Calculated shear modulus, bulk modulus and maximum zone-centre phonon frequency without LO shift of crystals of three elements

The values in the table are not measured but calculated: shear modulus, bulk modulus and maximum zone-centre phonon frequency without LO shift for 16 crystals of three elements, obtained with SevenNet-0 in SevenNet.

```json
[
  {"crystal": "ThVB4", "structure": "Cmmm", "shear modulus (GPa)": 81.6, "bulk modulus (GPa)": 224, "max. phonon at Γ, no LO shift (cm⁻¹)": 828.76},
  {"crystal": "MgHfB4", "structure": "Pmmm", "shear modulus (GPa)": 90.7, "bulk modulus (GPa)": 184, "max. phonon at Γ, no LO shift (cm⁻¹)": 724.72},
  {"crystal": "ScGaO3", "structure": "C2/m", "shear modulus (GPa)": 59.4, "bulk modulus (GPa)": 138, "max. phonon at Γ, no LO shift (cm⁻¹)": 689.30},
  {"crystal": "ZrHfN2", "structure": "P-6m2", "shear modulus (GPa)": 105.4, "bulk modulus (GPa)": 257, "max. phonon at Γ, no LO shift (cm⁻¹)": 620.23},
  {"crystal": "TaNb3O8", "structure": "Pmmm", "shear modulus (GPa)": 68.6, "bulk modulus (GPa)": 220, "max. phonon at Γ, no LO shift (cm⁻¹)": 608.84},
  {"crystal": "LuYO3", "structure": "R32", "shear modulus (GPa)": 63.8, "bulk modulus (GPa)": 148, "max. phonon at Γ, no LO shift (cm⁻¹)": 575.79},
  {"crystal": "VW2N3", "structure": "P-6m2", "shear modulus (GPa)": 91.6, "bulk modulus (GPa)": 325, "max. phonon at Γ, no LO shift (cm⁻¹)": 574.68},
  {"crystal": "ZrHf3N4", "structure": "Cmmm", "shear modulus (GPa)": 93.7, "bulk modulus (GPa)": 275, "max. phonon at Γ, no LO shift (cm⁻¹)": 489.90},
  {"crystal": "Al7Sb2P5", "structure": "R3m", "shear modulus (GPa)": 27.7, "bulk modulus (GPa)": 72, "max. phonon at Γ, no LO shift (cm⁻¹)": 420.81},
  {"crystal": "TaNbSi4", "structure": "Pmma", "shear modulus (GPa)": 46.2, "bulk modulus (GPa)": 164, "max. phonon at Γ, no LO shift (cm⁻¹)": 348.05},
  {"crystal": "TaW2Si6", "structure": "Fmmm", "shear modulus (GPa)": 64.4, "bulk modulus (GPa)": 208, "max. phonon at Γ, no LO shift (cm⁻¹)": 343.71},
  {"crystal": "TiNbSi4", "structure": "F222", "shear modulus (GPa)": 61.0, "bulk modulus (GPa)": 152, "max. phonon at Γ, no LO shift (cm⁻¹)": 336.35},
  {"crystal": "CdSnF4", "structure": "R-3m", "shear modulus (GPa)": 15.9, "bulk modulus (GPa)": 85, "max. phonon at Γ, no LO shift (cm⁻¹)": 291.19},
  {"crystal": "FeCo2Ni", "structure": "P4mm", "shear modulus (GPa)": 68.3, "bulk modulus (GPa)": 174, "max. phonon at Γ, no LO shift (cm⁻¹)": 284.93},
  {"crystal": "FeCoNi", "structure": "Imm2", "shear modulus (GPa)": 43.9, "bulk modulus (GPa)": 123, "max. phonon at Γ, no LO shift (cm⁻¹)": 217.78},
  {"crystal": "NiCu2Sn", "structure": "Pmmn", "shear modulus (GPa)": 23.7, "bulk modulus (GPa)": 132, "max. phonon at Γ, no LO shift (cm⁻¹)": 211.68}
]
```

The bulk modulus ranges from 72 GPa for Al7Sb2P5 up to 325 GPa for VW2N3. If we order the crystals by shear modulus, the bulk modulus mostly increases along the list as well.

Not every pair follows this. Although MgHfB4 has a higher shear modulus than TaNb3O8 (90.7 GPa against 68.6 GPa), its bulk modulus is lower (184 GPa against 220 GPa). Another exception is found when we compare ZrHfN2 with VW2N3. The shear modulus of ZrHfN2 is higher, 105.4 GPa against 91.6 GPa, but its bulk modulus is lower: 257 GPa for ZrHfN2 and 325 GPa for VW2N3. A mean bulk modulus of 286 GPa is found for the 3 crystals that contain nitrogen, and one of 156 GPa for the rest.